Calculations with SevenNet-l3i5 in SevenNet supply the minimum optical phonon frequency, shear modulus and mean nearest-neighbour distance of the 11 crystals that contain arsenic gathered in the following table.

```
crystal      structure  min. optical phonon at Γ (cm⁻¹)  shear modulus (GPa)  mean nearest-neighbour distance (Å)
Nb6AsP5           Imm2                           104.95                 97.8                               2.5553
NbAsO5              Cc                           117.85                 45.6                               1.8135
Al4AsP3            R3m                            69.46                 38.8                               2.3871
Ga5AsP4            R3m                            48.45                 36.9                               2.3890
Al3As2P          I-4m2                            94.09                 34.5                               2.4303
Ga6As5P           P3m1                            36.35                 31.0                               2.4570
AlGaInAs3           Cm                            67.49                 27.5                               2.5157
Mn2Cu2BiAs        P4mm                            56.16                 25.1                               2.6780
AlGa3Sb2As2      P-4m2                            53.85                 23.6                               2.5728
In3AgAs2Se2      P-4m2                            32.38                 17.3                               2.6704
AlInBiAs           R3m                            33.72                 14.6                               2.6295
```

Broadly, the minimum optical phonon frequency and the shear modulus move in the same direction: the higher the one, the higher the other, with some exceptions. One exception is AlGaInAs3: its minimum optical phonon frequency is higher than that of Ga5AsP4 (67.49 cm⁻¹ against 48.45 cm⁻¹), yet its shear modulus, 27.5 GPa, is lower than that of Ga5AsP4, 36.9 GPa. Between AlInBiAs and Nb6AsP5 lies the full spread in shear modulus, from 14.6 GPa to 97.8 GPa.